Data set: crystals of space group P-4m2 and their band gaps

This exercise uses calculated data for 9 crystals of space group P-4m2. The table gives band gaps, obtained with HSE03 in VASP 6.6.1. All crystal structures had been optimized with PBEsol before the calculations. The mean atomic mass is not a calculated result. It follows directly from the chemical formula.

| crystal | band gap (eV) | mean atomic mass (u) |
|---|---|---|
| TiSi2SnO8 | 5.1 | 29.2 |
| ScTaO4 | 3.8 | 48.3 |
| LuNbO4 | 2.7 | 55.3 |
| MgCdO2 | 2.3 | 42.2 |
| Zn4Te3Se | 1.9 | 90.4 |
| Cd4Te3Se | 1.3 | 113.9 |
| Al2SbP | 1.1 | 51.7 |
| GaSbP2 | 0.0 | 63.4 |
| Hg4Te3Se | 0.0 | 158.0 |

Compare any two crystals in the table. In most cases, the one with the larger band gap has the lower mean atomic mass. Zn4Te3Se and Al2SbP run against this tendency. Although Zn4Te3Se has the larger band gap (1.9 eV, compared with 1.1 eV for Al2SbP), its mean atomic mass of 90.4 u is higher than the 51.7 u of Al2SbP. Of the crystals in the table, 4 contain oxygen. Their average band gap is 3.5 eV. For the remaining crystals the average is 0.9 eV. Take Zn4Te3Se 1.9 eV, Cd4Te3Se 1.3 eV, Hg4Te3Se 0.0 eV. From one member to the next, a single element is replaced by the one below it in its group. Each step decreases the band gap.